Computed c-axis Drude plasma energy and mean nearest-neighbour distance for crystals that contain platinum

What follows is a table of 9 crystals that contain platinum with their c-axis Drude plasma energy and mean nearest-neighbour distance, each value calculated with PBEsol in VASP 6.6.1.

| crystal | structure | c-axis Drude plasma energy (eV) | mean nearest-neighbour distance (Å) |
|---|---|---|---|
| CoPtSi2 | P4/mmm | 6.6 | 2.4668 |
| MnCoPdPt | P4mm | 5.0 | 2.6309 |
| SrPtAs | P6_3/mmc | 1.6 | 2.7374 |
| Pt3Re | I4/mmm | 4.1 | 2.7314 |
| Cu2Pt | I4/mmm | 6.5 | 2.5161 |
| Li2Pt | P6/mmm | 8.5 | 2.4770 |
| PtRu2 | P-3m1 | 5.3 | 2.6365 |
| LaGa3Pt | I4mm | 4.1 | 2.6178 |
| BaPtSb | P-6m2 | 1.7 | 2.9403 |

The mean nearest-neighbour distance tends to move opposite to the c-axis Drude plasma energy, in the sense that crystals whose c-axis Drude plasma energy is higher mostly have a smaller mean nearest-neighbour distance. An example that does not follow the pattern is PtRu2, whose c-axis Drude plasma energy of 5.3 eV exceeds the 4.1 eV of LaGa3Pt, while the mean nearest-neighbour distance of PtRu2 (2.6365 Å) is larger than that of LaGa3Pt (2.6178 Å). The highest c-axis Drude plasma energy belongs to Li2Pt and the lowest c-axis Drude plasma energy belongs to SrPtAs, with values of 8.5 eV and 1.6 eV.